## Crystals with the cubic Laves structure: lattice parameter a and minimum optical phonon frequency

The table lists the lattice parameter a and minimum optical phonon frequency of 6 crystals with the cubic Laves structure. All values were calculated with PW91 in SIESTA 5.4.2.

```json
[
  {"crystal": "BaAl2", "a (Å)": 8.534, "min. optical phonon at Γ (cm⁻¹)": 97.84},
  {"crystal": "ScAl2", "a (Å)": 7.598, "min. optical phonon at Γ (cm⁻¹)": 158.78},
  {"crystal": "SrAl2", "a (Å)": 8.288, "min. optical phonon at Γ (cm⁻¹)": 127.82},
  {"crystal": "ZrW2", "a (Å)": 7.666, "min. optical phonon at Γ (cm⁻¹)": 131.75},
  {"crystal": "LaAl2", "a (Å)": 8.168, "min. optical phonon at Γ (cm⁻¹)": 104.63},
  {"crystal": "LuAl2", "a (Å)": 7.737, "min. optical phonon at Γ (cm⁻¹)": 111.79}
]
```

The lattice parameter a and the minimum optical phonon frequency tend to move in opposite directions. There may be exceptions. An exception is SrAl2. Its lattice parameter a of 8.288 Å is larger than the 8.168 Å of LaAl2. Its minimum optical phonon frequency of 127.82 cm⁻¹ is higher than the 104.63 cm⁻¹ of LaAl2.